### Formation energy, lattice parameter a and density of states near the Fermi level of crystals of space group P-6m2 that contain nitrogen

The values of formation energy, lattice parameter a and density of states near the Fermi level below were calculated, not measured. They cover 12 crystals of space group P-6m2 that contain nitrogen and were obtained with rSCAN in VASP.

```json
[
  {"crystal": "Ta4NbN5", "formation energy (eV/atom)": -1.3560, "a (Å)": 2.943, "DOS within 0.2 eV of the Fermi level (states/eV per atom)": 0.034},
  {"crystal": "TiWN2", "formation energy (eV/atom)": -1.1960, "a (Å)": 2.858, "DOS within 0.2 eV of the Fermi level (states/eV per atom)": 0.173},
  {"crystal": "Ta4WN5", "formation energy (eV/atom)": -1.1324, "a (Å)": 2.928, "DOS within 0.2 eV of the Fermi level (states/eV per atom)": 0.217},
  {"crystal": "HfWN2", "formation energy (eV/atom)": -0.9762, "a (Å)": 2.943, "DOS within 0.2 eV of the Fermi level (states/eV per atom)": 0.224},
  {"crystal": "HfTiN2", "formation energy (eV/atom)": -1.8984, "a (Å)": 3.040, "DOS within 0.2 eV of the Fermi level (states/eV per atom)": 0.275},
  {"crystal": "ZrTiN2", "formation energy (eV/atom)": -1.8574, "a (Å)": 3.063, "DOS within 0.2 eV of the Fermi level (states/eV per atom)": 0.276},
  {"crystal": "TiMoN2", "formation energy (eV/atom)": -1.2213, "a (Å)": 2.857, "DOS within 0.2 eV of the Fermi level (states/eV per atom)": 0.292},
  {"crystal": "HfNbN2", "formation energy (eV/atom)": -1.6384, "a (Å)": 3.032, "DOS within 0.2 eV of the Fermi level (states/eV per atom)": 0.331},
  {"crystal": "Ta2W3N5", "formation energy (eV/atom)": -0.6683, "a (Å)": 2.889, "DOS within 0.2 eV of the Fermi level (states/eV per atom)": 0.338},
  {"crystal": "V2W3N5", "formation energy (eV/atom)": -0.7216, "a (Å)": 2.809, "DOS within 0.2 eV of the Fermi level (states/eV per atom)": 0.364},
  {"crystal": "Hf2W3N5", "formation energy (eV/atom)": -0.8167, "a (Å)": 2.936, "DOS within 0.2 eV of the Fermi level (states/eV per atom)": 0.402},
  {"crystal": "W3Mo2N5", "formation energy (eV/atom)": -0.3286, "a (Å)": 2.850, "DOS within 0.2 eV of the Fermi level (states/eV per atom)": 0.553}
]
```

The formation energy and the lattice parameter a tend to move in opposite directions. Hf2W3N5 and TiMoN2 go against the tendency. The formation energy is higher for Hf2W3N5, at -0.8167 eV/atom against -1.2213 eV/atom. Its lattice parameter a is still larger, at 2.936 Å against 2.857 Å. The mean lattice parameter a is 2.888 Å among the 7 crystals that contain tungsten. It is 2.987 Å among the others.